The table lists the work function and mean nearest-neighbour distance of 15 films with (110) faces, calculated with PBE in Quantum ESPRESSO.

```
crystal,crystal structure,film,work function (eV),mean nearest-neighbour distance (Å)
MoN(110),I4/mmm,8.0 Å,3.8,2.013
ScRu(110),CsCl type,18.2 Å,4.1,2.746
CdO(110),rock salt,5.1 Å,4.8,2.331
TiCrN2(110),P4/mmm,8.4 Å,3.4,2.041
In(110),fcc,8.5 Å,3.7,3.253
Nb(110),bcc,4.7 Å,4.4,2.686
AuPd(110),P4/nmm,4.0 Å,5.3,2.781
LuSe(110),rock salt,15.9 Å,3.4,2.787
AlRu(110),CsCl type,6.4 Å,4.7,2.580
MgCd(110),Pmma,6.9 Å,3.9,3.029
Co(110),fcc,13.7 Å,4.4,2.426
FeNi(110),P4/mmm,10.7 Å,4.6,2.490
MnGaCo2(110),Heusler,6.1 Å,4.7,2.422
NiCu3(110),Pmmm,4.1 Å,4.9,2.472
Ir(110),fcc,4.1 Å,4.8,2.574
```

No clear link between work function and mean nearest-neighbour distance appears in these data.